The density and minimum optical phonon frequency shown below were computed for 11 crystals of four elements using PET-OMat-S in UPET.

| crystal | structure | density (g/cm³) | min. optical phonon at Γ (cm⁻¹) |
|---|---|---|---|
| HfSi5Ge3C3 | P3m1 | 5.240 | −81 |
| In4TeSe2S | Cm | 5.392 | −32 |
| TaNiSiGe | Pmn2_1 | 9.523 | 32 |
| Hf2CoPt3Si4 | C222 | 12.101 | 35 |
| MnZn2NiTe4 | Pmm2 | 5.560 | 37 |
| TiNb2MoN4 | P2/m | 7.572 | 38 |
| Ti2NiIrGe2 | Pmn2_1 | 9.187 | 70 |
| Al6Co2RhRu3 | Cmmm | 7.332 | 122 |
| AlInB4N6 | P3m1 | 4.563 | 122 |
| ScAl2BiO6 | R3 | 6.266 | 133 |
| Ti2CoNiSi2 | Pmn2_1 | 5.690 | 140 |

In terms of density, the table spans from AlInB4N6, at 4.563 g/cm³, up to Hf2CoPt3Si4, at 12.101 g/cm³. The density does not follow the minimum optical phonon frequency in any recognizable way across these crystals. A negative entry in this table of phonon frequencies should be read as an imaginary frequency. Such a frequency indicates that the structure is not stable in this form.